# Calculated distance to the site's neighbours and change in volume per atom for point defects in crystals that contain aluminium

The numbers in this table are calculated, not measured: distance to the site's neighbours and change in volume per atom for 9 point defects in crystals that contain aluminium, from MACE-MPA-0+D3(BJ) runs in MACE 0.3.16.

| crystal | crystal structure | defect | mean distance to neighbours (Å) | change in volume (%) |
|---|---|---|---|---|
| Al2O3 | R-3c | Zn-doped, cell of 40 atoms | 2.058 | 1.61 |
| KAlGeO4 | P31c | 25% Si | 1.644 | -0.03 |
| Al2Ga2AsP3 | Fmm2 | Ge-doped, cell of 32 atoms | 2.390 | -0.21 |
| Al2In3As5 | R3m | Mg-doped, cell of 40 atoms | 2.557 | -0.19 |
| AlGa3O6 | R3 | 8.33% Ge | 1.945 | 0.00 |
| ScAl2Ga3N6 | P3m1 | Ge-doped, cell of 36 atoms | 1.885 | -0.34 |
| AlInCu2O4 | C2/m | Ge-doped, cell of 32 atoms | 1.968 | 0.91 |
| Al3AsPN | P3m1 | Si-doped, cell of 24 atoms | 2.381 | 0.30 |
| InAlN2 | P3m1 | Ga-doped, cell of 36 atoms | 1.949 | -1.74 |

Change in volume per atom and distance to the site's neighbours look unrelated in this set, at least as far as we can tell from the table. The distance to the site's neighbours runs from 1.644 Å for KAlGeO4 with 25% Si up to 2.557 Å for Mg-doped Al2In3As5.